### Calculated electron affinity, ionisation energy and minimum direct gap for films that contain tellurium

Listed below are 17 films that contain tellurium with their electron affinity, ionisation energy and minimum direct gap, as calculated with PW91 in VASP. The geometries used here came from an earlier relaxation with PBEsol.

```
crystal               crystal structure                     film  electron affinity (eV)  ionisation energy (eV)  minimum direct gap (eV)
Ge2Sb2Te5(010)                       Cm                   12.0 Å                     4.1                     4.5                     0.42
SnPb4TeSe4(11-20)                   R3m                    6.5 Å                     4.0                     4.5                     0.55
Hg3Te2Se(11-20)                    P3m1                    9.0 Å                     4.4                     5.0                     0.59
AgInTe2(11-20)                      R3m                    9.2 Å                     4.4                     5.1                     0.71
Ge2SnTe2Se(010)                      Cm                    6.3 Å                     4.2                     4.7                     0.72
Sc2GeTe2Se2(010)                   Imm2                    8.5 Å                     4.2                     4.8                     0.72
Lu2Tl5Bi3Te10(11-20)                  –  11 Å, Lu at the surface                     4.0                     4.5                     0.77
Pb3TeSeS(11-20)                    P3m1                    6.5 Å                     4.0                     4.5                     0.83
SrTe(110)                     rock salt                    7.0 Å                     2.8                     3.8                     1.02
HgZnTe2(11-20)                      R3m                    8.9 Å                     4.0                     5.1                     1.13
CdHgTeS(11-20)                     P3m1                    8.7 Å                     4.1                     5.4                     1.26
Zn2HgTe2Se(11-20)                  P3m1                    8.6 Å                     3.9                     5.2                     1.29
Sn2TeS(11-20)                      R-3m                    4.3 Å                     3.7                     4.8                     1.35
SnPbTeS(11-20)                      R3m                    4.3 Å                     3.5                     4.7                     1.35
ZnTe(110)                   zinc blende                   19.3 Å                     3.6                     5.1                     1.59
ZnCdTe2(110)                      I-42d                    8.9 Å                     3.6                     5.3                     1.65
MgZnTe2(11-20)                      R3m                    6.6 Å                     3.6                     5.5                     2.07
```

The table showed a tendency for crystals of larger electron affinity to have a smaller minimum direct gap. An exception was Sn2TeS(11-20): its electron affinity of 3.7 eV was larger than the 2.8 eV of SrTe(110), yet its minimum direct gap, 1.35 eV, was larger than that of SrTe(110), 1.02 eV.

Taken separately, the 5 crystals that contain zinc averaged 1.55 eV in minimum direct gap, while the others averaged 0.86 eV. Of the crystals listed, MgZnTe2(11-20) had the largest minimum direct gap, 2.07 eV, and Ge2Sb2Te5(010) had the smallest minimum direct gap, 0.42 eV.